Volume per atom and minimum direct gap of crystals of space group Pnma

Table of volume per atom and minimum direct gap, calculated with PBEsol in VASP, covering 12 crystals of space group Pnma. The mean atomic mass needs no calculation beyond the formula.

| crystal | volume per atom (Å³) | mean atomic mass (u) | minimum direct gap (eV) |
|---|---|---|---|
| BaI2 | 40.33 | 130 | 3.13 |
| PbCl2 | 25.55 | 93 | 3.90 |
| LaScSe3 | 24.89 | 84 | 1.18 |
| CuAgS | 16.99 | 68 | 0.56 |
| Sc2PbS4 | 20.96 | 61 | 1.63 |
| ScBiO3 | 12.94 | 60 | 2.81 |
| KNaSe | 27.55 | 47 | 2.05 |
| CsClO3 | 22.07 | 43 | 5.56 |
| CdTiO3 | 10.94 | 42 | 2.19 |
| KClO3 | 17.26 | 25 | 5.56 |
| Li3NbO4 | 11.56 | 22 | 5.19 |
| AlHO2 | 7.30 | 15 | 5.95 |

Of all entries, BaI2 shows the largest volume per atom (40.33 Å³) and AlHO2 the smallest (7.30 Å³). On the whole, crystals with a larger volume per atom also have a higher mean atomic mass, though not without exception. KNaSe goes against this: its volume per atom is larger than that of CuAgS (27.55 Å³ against 16.99 Å³), yet its mean atomic mass of 47 u is lower than the 68 u of CuAgS. Mean volume per atom: 13.68 Å³ for the 6 crystals that contain oxygen, 26.05 Å³ for the rest.